Each of the 8 crystals that contain zirconium in this table has its c-axis product of resistivity and mean free path, Fermi velocity and volume per atom given, calculated with r2SCAN in the unnamed plane-wave code.

| crystal | c-axis product of resistivity and mean free path (×10⁻¹⁶ Ω m²) | mean Fermi velocity (×10⁵ m/s) | volume per atom (Å³) |
|---|---|---|---|
| ZrNbCN (P3m1) | 17.4 | 4.88 | 11.663 |
| Zr3Ag (I4/mmm) | 13.1 | 2.90 | 21.287 |
| Zr2TiIn (P4/mmm) | 16.3 | 2.96 | 21.384 |
| ZrAs (NiAs type) | 10.8 | 4.64 | 20.954 |
| Zr2AlN (R-3m) | 15.9 | 4.94 | 16.425 |
| ZrNbC (R3m) | 8.8 | 4.07 | 15.611 |
| Zr2N (CdI2 type) | 10.1 | 2.69 | 16.418 |
| ZrS (P4/nmm) | 26.0 | 5.01 | 18.024 |

- The volume per atom ranges from 11.663 Å³ for ZrNbCN up to 21.384 Å³ for Zr2TiIn.
- No clear link between the volume per atom and the Fermi velocity shows up in these rows.
- Zr2AlN (volume per atom 16.425 Å³) and Zr2N (volume per atom 16.418 Å³) are nearly level in volume per atom. In Fermi velocity they differ clearly, 4.94 ×10⁵ m/s against 2.69 ×10⁵ m/s.